## Computed minimum direct gaps for a set of crystals that contain silicon

For 9 crystals that contain silicon, the minimum direct gaps listed here were calculated with LDA, using Quantum ESPRESSO 7.5. Prior to the calculations, PBE was used to relax the crystal structures. The mean atomic mass is given by the chemical formula alone and was not calculated.

| crystal | structure | mean atomic mass (u) | minimum direct gap (eV) |
|---|---|---|---|
| SiGe | P6_3mc | 50 | 0.17 |
| ZrHf2SiO8 | Cm | 50 | 3.62 |
| SiSnC2 | R3m | 43 | 2.16 |
| Si3Ge | P3m1 | 39 | 0.51 |
| Si2GeN4 | P2_1/m | 26 | 3.58 |
| Ti2Si3C5 | R3m | 24 | 0.71 |
| SiC | wurtzite | 20 | 3.85 |
| SiO2 | P3_221 | 20 | 5.77 |
| SiO2 | C222_1 | 20 | 5.36 |

Across the table, the minimum direct gap is largest for SiO2 (P3_221) (5.77 eV) and smallest for SiGe (0.17 eV). A higher mean atomic mass is, for the most part, accompanied by a smaller minimum direct gap.

An exception appears with ZrHf2SiO8 and Ti2Si3C5. Although ZrHf2SiO8 has the higher mean atomic mass (50 u against 24 u), its minimum direct gap of 3.62 eV is larger than the 0.71 eV of Ti2Si3C5. The 3 crystals that contain oxygen have a mean minimum direct gap of 4.92 eV, the others one of 1.83 eV.